## Calculated lattice parameter c, mean nearest-neighbour distance and formation energy for crystals of space group P6/mmm that contain bismuth

For 11 crystals of space group P6/mmm that contain bismuth, we compute the lattice parameter c, mean nearest-neighbour distance and formation energy with PBE, using Quantum ESPRESSO 7.5, and collect the results in the table below. We do not calculate the mean atomic mass. We take it from the formula of each crystal.

```json
[
  {"crystal": "BaBi2", "mean atomic mass (u)": 185, "c (Å)": 4.70, "mean nearest-neighbour distance (Å)": 3.3940, "formation energy (eV/atom)": -0.5952},
  {"crystal": "Zn2Bi", "mean atomic mass (u)": 113, "c (Å)": 3.94, "mean nearest-neighbour distance (Å)": 2.7597, "formation energy (eV/atom)": 0.1543},
  {"crystal": "Cd2Bi", "mean atomic mass (u)": 145, "c (Å)": 3.65, "mean nearest-neighbour distance (Å)": 3.0843, "formation energy (eV/atom)": 0.1113},
  {"crystal": "Mg2Bi", "mean atomic mass (u)": 86, "c (Å)": 3.46, "mean nearest-neighbour distance (Å)": 3.1149, "formation energy (eV/atom)": 0.0494},
  {"crystal": "Pb2Bi", "mean atomic mass (u)": 208, "c (Å)": 3.45, "mean nearest-neighbour distance (Å)": 3.3291, "formation energy (eV/atom)": 0.1016},
  {"crystal": "TlBi2", "mean atomic mass (u)": 207, "c (Å)": 3.44, "mean nearest-neighbour distance (Å)": 3.3551, "formation energy (eV/atom)": -0.0057},
  {"crystal": "HgBi2", "mean atomic mass (u)": 206, "c (Å)": 3.32, "mean nearest-neighbour distance (Å)": 3.2860, "formation energy (eV/atom)": 0.0508},
  {"crystal": "MgBi2", "mean atomic mass (u)": 147, "c (Å)": 3.31, "mean nearest-neighbour distance (Å)": 3.2790, "formation energy (eV/atom)": 0.0554},
  {"crystal": "In2Bi", "mean atomic mass (u)": 146, "c (Å)": 3.28, "mean nearest-neighbour distance (Å)": 3.2497, "formation energy (eV/atom)": 0.0621},
  {"crystal": "AgBi2", "mean atomic mass (u)": 175, "c (Å)": 3.23, "mean nearest-neighbour distance (Å)": 3.2165, "formation energy (eV/atom)": 0.2069},
  {"crystal": "AuBi2", "mean atomic mass (u)": 205, "c (Å)": 3.16, "mean nearest-neighbour distance (Å)": 3.1610, "formation energy (eV/atom)": 0.2167}
]
```

The mean nearest-neighbour distance ranges from 2.7597 Å for Zn2Bi up to 3.3940 Å for BaBi2. As a rule, the table shows a higher mean atomic mass for crystals whose mean nearest-neighbour distance is larger. MgBi2 does not follow this trend. Its mean nearest-neighbour distance is larger than that of AuBi2 (3.2790 Å against 3.1610 Å), but its mean atomic mass is lower (147 u against 205 u). HgBi2 and MgBi2 have nearly the same mean nearest-neighbour distance (3.2860 Å and 3.2790 Å), but their mean atomic masses differ clearly (206 u and 147 u).